The table lists the shear modulus and elastic constant C12 of 18 crystals of space group R3m. All values were calculated with r2SCAN in the unnamed plane-wave code.

| crystal | shear modulus (GPa) | C12 (GPa) |
|---|---|---|
| MgGaInO4 | 67 | 140.58 |
| WMoGe | 48 | 138.40 |
| V2MnCoSb2 | 67 | 122.82 |
| NbVCS | 89 | 48.43 |
| MnInAsSe | 21 | 43.18 |
| Zn2TeSe | 27 | 37.18 |
| ZnTe | 25 | 35.68 |
| Hg2TeSe | 13 | 34.72 |
| AlIn3Sb3P | 27 | 34.70 |
| Cd2TeSe | 15 | 34.63 |
| CdTe | 14 | 32.86 |
| Mg2TeSe | 16 | 31.25 |
| HgCdTe2 | 14 | 31.09 |
| HgZnTe2 | 18 | 30.74 |
| GeSe | 22 | 27.88 |
| Pb4TeSe3 | 16 | 23.57 |
| Pb4Te3Se | 21 | 18.78 |
| CsClO3 | 10 | 12.98 |

In the table, the shear modulus ranges from 10 GPa for CsClO3 to 89 GPa for NbVCS. So NbVCS has the highest shear modulus and CsClO3 the lowest shear modulus. Crystals with a higher shear modulus mostly have a higher elastic constant C12 as well. This is a trend, not a strict rule. The trend does not hold for Pb4Te3Se and Hg2TeSe. Pb4Te3Se has a shear modulus of 21 GPa and Hg2TeSe one of 13 GPa. Still, the elastic constant C12 of Pb4Te3Se is lower: 18.78 GPa against 34.72 GPa. The 10 crystals that contain tellurium have a mean shear modulus of 18 GPa. For the rest, the mean is 44 GPa. We can follow one element down its group: Zn2TeSe 27 GPa, Cd2TeSe 15 GPa, Hg2TeSe 13 GPa. The shear modulus drops from each crystal to the next.